This entry gives gap between filled and empty levels and defect formation energy for 15 point defects in crystals that contain sulfur. The values come from PBE calculations in VASP.

| crystal | crystal structure | defect | gap between filled and empty levels (eV) | defect formation energy (eV) |
|---|---|---|---|---|
| GeSn2Te2S | P3m1 | Te-on-Ge antisite, cell of 24 atoms | 0.000 | 1.280 |
| Hf3TeS5 | – | S vacancy (site 4 of 5), sheet, cell of 26 atoms | 0.000 | 3.742 |
| In4Se3S3 | R32 | S-on-Se antisite, cell of 30 atoms | 0.000 | -0.108 |
| MgPb2SeS2 | Immm | Mg vacancy, cell of 29 atoms | 0.000 | 3.440 |
| LiCrSeS | R3m | Li interstitial, cell of 29 atoms | 0.000 | -0.038 |
| Cu2HgSnS4 | I-42m | S-on-Sn antisite, cell of 32 atoms | 0.039 | 2.891 |
| SnPbTeS | R3m | Te-on-Sn antisite, cell of 28 atoms | 0.081 | 1.612 |
| Sn4Se3S5 | R3m | S-on-Se antisite, cell of 24 atoms | 0.665 | -0.046 |
| Hf3Se2S4 | – | Se-on-S antisite (site 2 of 4), sheet, cell of 27 atoms | 0.895 | 0.351 |
| Zr2HfGeS8 | P-42m | S vacancy (3-fold site), cell of 23 atoms | 0.914 | 1.344 |
| CdZnS2 | P3m1 | S vacancy (next to 1 Cd and 3 Zn), cell of 35 atoms | 1.434 | 2.980 |
| SnS2 | I-42d | S vacancy, cell of 29 atoms | 1.664 | 0.458 |
| ZnS | P6_3mc | S vacancy (site 2 of 3), cell of 35 atoms | 1.847 | 1.888 |
| Ga2SeS | – | Se-on-S antisite, sheet, cell of 36 atoms | 2.033 | 0.059 |
| CsLiH4SO5 | Cm | O vacancy (site 3 of 4), cell of 23 atoms | 4.325 | 3.506 |

The highest defect formation energy is that of the S vacancy in Hf3TeS5, at 3.742 eV. The lowest defect formation energy is that of the S-on-Se antisite in In4Se3S3, at -0.108 eV. Sorting by gap between filled and empty levels does not put the defect formation energy in any clear order. The 6 crystals that contain selenium have a mean defect formation energy of 0.610 eV. The others have a mean defect formation energy of 2.189 eV. The defects are neutral. Their energies are for atoms exchanged with the pure elements.